**Computed band gap and lattice parameter a for a set of crystals with the rock-salt structure that contain tellurium**

For 7 crystals with the rock-salt structure that contain tellurium I computed the band gap and lattice parameter a with AM05 in SIESTA. The table gives the results.

```
crystal  band gap (eV)   a (Å)
LaTe             0.000  6.4082
InTe             0.000  6.1975
SrTe             2.015  6.6445
SnTe             0.000  6.3430
CaTe             1.623  6.3200
PbTe             0.805  6.4930
BaTe             2.050  6.9841
```

Crystals with a larger band gap mostly have a larger lattice parameter a as well. CaTe and LaTe go against this. CaTe has the larger band gap of the two (1.623 eV against 0.000 eV), but its lattice parameter a of 6.3200 Å is smaller than the 6.4082 Å of LaTe. I see a steady rise in the band gap along CaTe 1.623 eV, SrTe 2.015 eV, BaTe 2.050 eV, a series in which one element moves down its group.